# Effective electron mass and band gap computed for crystals that contain magnesium

The table lists effective electron mass and band gap for 11 crystals that contain magnesium, calculated with LAK in VASP 6.6.1. All geometries come from a prior relaxation with r2SCAN. The mean atomic mass is not a calculated result. It follows from the formula.

```
crystal               electron mass (mₑ)  band gap (eV)  mean atomic mass (u)
CaMg4PbS6O24 (P-3)                  3.41            5.6                    26
Mg3NiO4 (Pm-3m)                     1.52            3.2                    24
MgSc2HfO6 (Imm2)                    0.86            3.7                    39
Mg3Hf2O7 (Cmc2_1)                   0.46            5.5                    45
MgCl2 (Pna2_1)                      0.44            6.0                    32
Sr2MgPb2O7 (P-42_1m)                0.41            1.9                    60
MgZnSiO4 (Cm)                       0.40            3.2                    26
MgAlInO4 (R3m)                      0.34            3.6                    33
MgZnGeO4 (Cm)                       0.32            2.3                    32
MgCd4HgSe4S2 (Cm)                   0.15            1.4                    88
MgCd2Te3 (Imm2)                     0.14            1.9                   105
```

The effective electron mass ranges from 0.14 mₑ for MgCd2Te3 to 3.41 mₑ for CaMg4PbS6O24. The effective electron mass and the band gap tend to increase together across the table. Counterexample: Mg3NiO4, effective electron mass 1.52 mₑ, band gap 3.2 eV, against MgCl2, effective electron mass 0.44 mₑ, band gap 6.0 eV. The effective electron mass is larger for Mg3NiO4, the band gap smaller.

These results say nothing about whether each crystal can be made. Some exist only on paper so far.